Density and maximum zone-centre phonon frequency without LO shift of crystals that contain tin from calculation

We calculated the density and maximum zone-centre phonon frequency without LO shift of 11 crystals that contain tin with PET-OMAD-S in UPET, and the table collects the results.

```
crystal	density (g/cm³)	max. phonon at Γ, no LO shift (cm⁻¹)
Ag2HgSn (F-43m)	11.1	99.32
CuSn2Pb2 (Ccc2)	9.5	142.21
CuAgSn (I4/mmm)	9.2	182.01
HgSnPb3S5 (I4mm)	7.5	259.74
SnPbSe2 (P4/nmm)	7.3	126.57
SnO2 (P4_2/nmc)	7.3	703.93
SnO2 (P4_2/mnm)	6.8	723.17
AlSn3 (P4/mmm)	6.7	189.26
Ba2Li2Cd3Sn3 (Cm)	6.2	391.84
Sn3TeSe3S2 (R3)	5.6	284.85
SrAlSnH (P3m1)	4.5	1257.17
```

Among these crystals, SrAlSnH has the lowest density, 4.5 g/cm³, while that of Ag2HgSn is highest, 11.1 g/cm³. Crystals with a higher density mostly have a lower maximum zone-centre phonon frequency without LO shift. The tendency does not hold for SnO2 (P4_2/mnm) and Sn3TeSe3S2. Although SnO2 (P4_2/mnm) has the higher density, 6.8 g/cm³ compared with 5.6 g/cm³, its maximum zone-centre phonon frequency without LO shift of 723.17 cm⁻¹ is higher than the 284.85 cm⁻¹ of Sn3TeSe3S2.